Using Quantum ESPRESSO, the substitution energy and change in volume per atom of the 9 phosphorus-doped crystals collected in this table were computed with PBEsol.

\begin{tabular}{lrrrr}
\hline
crystal & crystal structure & defect & substitution energy (eV) & change in volume (\%) \\
\hline
IrO2 & Pa-3 & P-doped, cell of 24 atoms & 1.778 & 3.760 \\
HfTiCN & R3m & P-doped, cell of 28 atoms & 1.204 & 3.447 \\
WMo3C4 & P-6m2 & P-doped, cell of 24 atoms & 0.358 & 3.250 \\
KCu4S3 & P4/mmm & P-doped, cell of 32 atoms & -0.038 & 0.472 \\
Zn5CdS6 & P3m1 & P-doped, cell of 36 atoms & 2.255 & -0.127 \\
TaGe2B & P3m1 & P-doped, cell of 36 atoms & -0.153 & -0.490 \\
Si & diamond & P-doped, cell of 32 atoms & 0.108 & -0.866 \\
CdHgSeS & P3m1 & P-doped, cell of 36 atoms & 1.787 & -0.879 \\
MnS & R-3m & P-doped, cell of 28 atoms & 1.333 & -1.561 \\
\hline
\end{tabular}

No clear relation between the substitution energy and the change in volume per atom is apparent in this table.

Only neutral defects are considered here, and the atoms involved are exchanged with the pure elements.